### The band gap, volume per atom and density of crystals that contain selenium as calculated

Below are 13 crystals that contain selenium with their band gap, volume per atom and density. All values are calculated, with HSE06 in VASP 6.6.1.

| crystal | structure | band gap (eV) | volume per atom (Å³) | density (g/cm³) |
|---|---|---|---|---|
| CdSe | zinc blende | 1.48 | 29.1 | 5.46 |
| Sr2SeO | P4/mmm | 3.10 | 25.0 | 4.49 |
| MgSe | wurtzite | 3.62 | 26.3 | 3.26 |
| PbSe | rock salt | 0.79 | 29.3 | 8.11 |
| MgSe | zinc blende | 3.63 | 26.3 | 3.26 |
| PbSe | CsCl type | 0.00 | 26.6 | 8.95 |
| PbSe | zinc blende | 1.07 | 40.1 | 5.92 |
| CdSe | wurtzite | 1.54 | 29.1 | 5.46 |
| LiTlSe2 | P-4m2 | 1.19 | 27.1 | 5.66 |
| ZrSe2 | CdI2 type | 0.97 | 28.0 | 4.92 |
| SnSe2 | CdI2 type | 1.42 | 26.3 | 5.82 |
| MgHgSe2 | P-4m2 | 1.48 | 27.8 | 5.71 |
| CdSe | CsCl type | 0.00 | 22.1 | 7.21 |

In most pairs of crystals, the one with the higher density has the smaller band gap. I note MgHgSe2 and ZrSe2 as one departure from the rule. The density of MgHgSe2 (5.71 g/cm³) is higher than that of ZrSe2 (4.92 g/cm³), and still its band gap, 1.48 eV, is larger than 0.97 eV. A mean band gap of 2.91 eV is found for the 3 crystals that contain magnesium, against 1.16 eV for the remaining ones.